**Table of layer spacing and electron affinity: sheets that contain sulfur**

The table gives layer spacing and electron affinity for 12 sheets that contain sulfur, calculated with rev-vdW-DF2 in VASP.

| crystal | form | layer spacing (Å) | electron affinity (eV) |
|---|---|---|---|
| Pt2SnS6 | 2 layers | 5.56 | 5.017 |
| SnS | 3 layers | 5.66 | 3.607 |
| Hf2TiS6 | 2 layers | 5.79 | 5.792 |
| ZrS2 | 5 layers | 5.82 | 5.583 |
| SnS2 | 5 layers | 5.85 | 5.498 |
| Sn3Se2S4 | 2 layers | 5.97 | 5.508 |
| MoS2 | 3 layers | 6.19 | 4.515 |
| WS2 | 3 layers | 6.22 | 4.221 |
| SnPS3 | 3 layers | 6.45 | 4.314 |
| GaS | turned 180°, S over a hollow | 7.71 | 4.079 |
| CrCoS2Br2 | 2 layers | 7.97 | 5.800 |
| Bi2S3 | 2 layers | 9.29 | 5.540 |

No clear pattern links the electron affinity to the layer spacing among these crystals. Bi2S3 has the largest layer spacing in the table, at 9.29 Å, and Pt2SnS6 the smallest, at 5.56 Å. The layer spacing hardly differs between Pt2SnS6 and SnS, 5.56 Å and 5.66 Å. Their electron affinity does: 5.017 eV and 3.607 eV. Taking the 5 crystals that contain tin, the layer spacing averages 5.90 Å, against 7.00 Å for the remainder.